## Crystals of four elements compared by minimum optical phonon frequency, formation energy and maximum zone-centre phonon frequency without LO shift

The table below lists the minimum optical phonon frequency, formation energy and maximum zone-centre phonon frequency without LO shift of 8 crystals of four elements, as calculated with r2SCAN in the unnamed code.

| crystal | structure | min. optical phonon at Γ (cm⁻¹) | formation energy (eV/atom) | max. phonon at Γ, no LO shift (cm⁻¹) |
|---|---|---|---|---|
| Li6BrClO2 | P4/mmm | 113.8 | -1.94 | 571.15 |
| YAlGaN3 | P3m1 | 91.5 | -0.98 | 681.55 |
| K2SrCdSb2 | Pmc2_1 | 49.2 | -0.79 | 153.01 |
| Ga5SbAsP3 | R3m | 42.8 | -0.40 | 373.53 |
| ZrZnAgC2 | I-4m2 | 30.8 | 0.43 | 625.04 |
| ThCuAgS3 | Cmcm | 23.4 | -1.19 | 302.37 |
| InCo4Sn2Sb | I4/mmm | -113.3 | 0.55 | 234.30 |
| InNi4Sn2Sb | I4/mmm | -129.3 | 0.16 | 198.54 |

Crystals with a higher formation energy tend, on the whole, to have a lower minimum optical phonon frequency. One departure concerns K2SrCdSb2 and ThCuAgS3. With a formation energy of -0.79 eV/atom, K2SrCdSb2 exceeds ThCuAgS3 (-1.19 eV/atom), while its minimum optical phonon frequency, at 49.2 cm⁻¹, is higher than that of ThCuAgS3, at 23.4 cm⁻¹. Li6BrClO2 stands at the upper end of the range, with a minimum optical phonon frequency of 113.8 cm⁻¹, and InNi4Sn2Sb at the lower end, with -129.3 cm⁻¹. Negative values in the table of phonon frequencies should be read as imaginary frequencies. Their presence shows that the structure, as given, is not stable.